For 13 crystals of space group Pna2_1 that contain oxygen, the lattice parameter a, band gap and lattice parameter b were calculated with PBEsol using VASP 6.6.1. The results are collected in the following table.

\begin{tabular}{lrrr}
\hline
crystal & a (Å) & band gap (eV) & b (Å) \\
\hline
NaGaO2 & 5.53 & 2.899 & 7.198 \\
SiO2 & 5.10 & 5.667 & 7.069 \\
AlAgO2 & 5.35 & 0.757 & 6.894 \\
MgZnO2 & 5.65 & 2.063 & 6.497 \\
GaCuO2 & 5.33 & 0.178 & 6.446 \\
LiGaO2 & 5.40 & 3.258 & 6.370 \\
AlCuO2 & 5.21 & 0.593 & 6.326 \\
LiAlO2 & 5.27 & 4.927 & 6.280 \\
CdTiO3 & 5.42 & 2.381 & 5.295 \\
LiNbO3 & 5.38 & 3.108 & 5.138 \\
NbPO4 & 5.40 & 2.226 & 4.932 \\
NbAsO4 & 5.43 & 2.785 & 4.893 \\
SbO2 & 5.47 & 1.988 & 4.841 \\
\hline
\end{tabular}

Comparing the lattice parameter b with the lattice parameter a across the table reveals no clear pattern. Of the crystals in the table, 3 contain aluminium. Their mean lattice parameter a is 5.28 Å, while that of the other crystals is 5.41 Å. MgZnO2 shows the largest lattice parameter a, 5.65 Å, whereas SiO2 shows the smallest, 5.10 Å.